Results for point defects in crystals that contain tin: change in volume per atom, distance to the site's neighbours and maximum gap near the Fermi level

Below are change in volume per atom, distance to the site's neighbours and maximum gap near the Fermi level of 11 point defects in crystals that contain tin. All values come from PBEsol calculations run in GPAW 26.7.0.

```
crystal     crystal structure                                          defect  change in volume (%)  mean distance to neighbours (Å)  max. gap near the Fermi level (eV)
Cu2ZnSnS4               I-42m                      Al-doped, cell of 32 atoms                  −1.8                           2.2834                                0.21
Sn2SeS3                  Imm2                      Cl-doped, cell of 24 atoms                  −0.6                           2.7702                                0.46
Si5SnC6                    Cm                                         16.7% B                   3.0                           2.0455                                0.67
HfSnO4                   Cmmm                       N-doped, cell of 24 atoms                   1.1                           2.1283                                1.23
Si5Sn                    Imm2                       C-doped, cell of 30 atoms                  −6.1                           1.9991                                0.29
TiSn3Se2S6                 Cm                       P-doped, cell of 24 atoms                   2.2                           2.5218                                0.28
SnS2                 I4_1/amd                      Ca-doped, cell of 24 atoms                   3.6                           2.8062                                0.89
GeSn3O8                  Immm                       N-doped, cell of 24 atoms                   0.9                           2.0604                                0.62
SnSiO4                   Cmmm  6.25% F, +1% biaxial strain in the (001) plane                   4.2                           1.9888                                1.29
GeSnO4                P-42_1m                                         12.5% V                  −1.2                           1.9443                                0.81
SnF2                 P4_12_12                      In-doped, cell of 24 atoms                  −1.5                           2.1911                                1.52
```

Ca-doped SnS2 has the largest distance to the site's neighbours (2.8062 Å), GeSnO4 with 12.5% V the smallest (1.9443 Å). Knowing the distance to the site's neighbours of a crystal here says little about its maximum gap near the Fermi level. For C-doped Si5Sn and SnSiO4 with 6.25% F the distance to the site's neighbours is close, 1.9991 Å against 1.9888 Å, while the maximum gap near the Fermi level clearly differs, 0.29 eV against 1.29 eV. Crystals that contain sulfur, 4 in all, show a mean distance to the site's neighbours of 2.5954 Å. For the others the mean is 2.0511 Å.